What follows is a table of maximum gap near the Fermi level and defect formation energy for 9 silicon vacancies, computed with PBEsol in Quantum ESPRESSO.

\begin{tabular}{lrrrr}
\hline
crystal & crystal structure & defect & max. gap near the Fermi level (eV) & defect formation energy (eV) \\
\hline
Al2SiO5 & P-1 & Si vacancy (site 1 of 2), cell of 31 atoms & 4.396 & 15.22 \\
Si3GeO8 & C2 & Si vacancy (site 2 of 2), cell of 47 atoms & 3.118 & 16.28 \\
Si2GeN4 & Pm & Si vacancy (site 1 of 4), cell of 27 atoms & 2.685 & 11.75 \\
SrSiN2 & P2\_1/c & Si vacancy, cell of 31 atoms & 2.361 & 10.13 \\
Ge2SiN4 & Cc & Si vacancy, cell of 27 atoms & 1.763 & 10.44 \\
Si & Cmcm & Si vacancy (site 2 of 2), +1\% biaxial strain in the (11-20) plane, cell of 31 atoms & 0.547 & 3.01 \\
Si4SnC5 & Cm & Si vacancy (site 3 of 4), cell of 29 atoms & 0.526 & 7.92 \\
Si5Ge & C2/m & Si vacancy (site 3 of 5), cell of 23 atoms & 0.409 & 2.89 \\
Si5SnC6 & Pm & Si vacancy (site 3 of 5), cell of 23 atoms & 0.386 & 6.56 \\
\hline
\end{tabular}

Of all entries, the Si vacancy in Si3GeO8 shows the highest defect formation energy, 16.28 eV, and the Si vacancy in Si5Ge the lowest, 2.89 eV. Mostly, the crystals with a larger maximum gap near the Fermi level also show a higher defect formation energy. Against the tendency, the Si vacancy in Al2SiO5 and the Si vacancy in Si3GeO8 stand the other way round in defect formation energy: the Si vacancy in Al2SiO5 has the larger maximum gap near the Fermi level (4.396 eV vs. 3.118 eV), but a defect formation energy of 15.22 eV, which is lower than 16.28 eV.

Each defect is neutral, and the energies assume atoms are exchanged with the pure elements.